The table lists the ionisation energy, minimum direct gap and electron affinity of 9 films that contain oxygen, calculated with PBEsol in GPAW. The structures had been relaxed beforehand with LDA.

| crystal | crystal structure | film | ionisation energy (eV) | minimum direct gap (eV) | electron affinity (eV) |
|---|---|---|---|---|---|
| Li2HfO3(100) | C2/m | 9.3 Å | 6.01 | 4.62 | 1.97 |
| YBiTeO2(100) | I4mm | 7.8 Å | 3.98 | 1.29 | 2.68 |
| TiO2(001) | P4_2/mnm | 7.3 Å | 5.65 | 1.76 | 4.00 |
| ZrTiO4(100) | I-4m2 | 5.8 Å | 6.69 | 2.73 | 4.18 |
| SrO(110) | rock salt | 5.4 Å | 2.85 | 1.12 | 1.73 |
| SiO2(001) | P4_32_12 | 15.5 Å | 7.90 | 3.96 | 3.99 |
| GeO2(0001) | P3_221 | 9.4 Å | 7.96 | 3.09 | 4.90 |
| LiGaO2(11-20) | R-3m | 4.3 Å | 5.45 | 2.16 | 3.34 |
| ZnCdO2(11-20) | R3m | 5.0 Å | 5.63 | 1.07 | 4.56 |

Looking across the table, ionisation energy and minimum direct gap mostly move together, a higher ionisation energy usually meaning a larger minimum direct gap. Compare GeO2(0001) and Li2HfO3(100): GeO2(0001) has the higher ionisation energy, 7.96 eV against 6.01 eV, yet its minimum direct gap of 3.09 eV is smaller than the 4.62 eV found for Li2HfO3(100).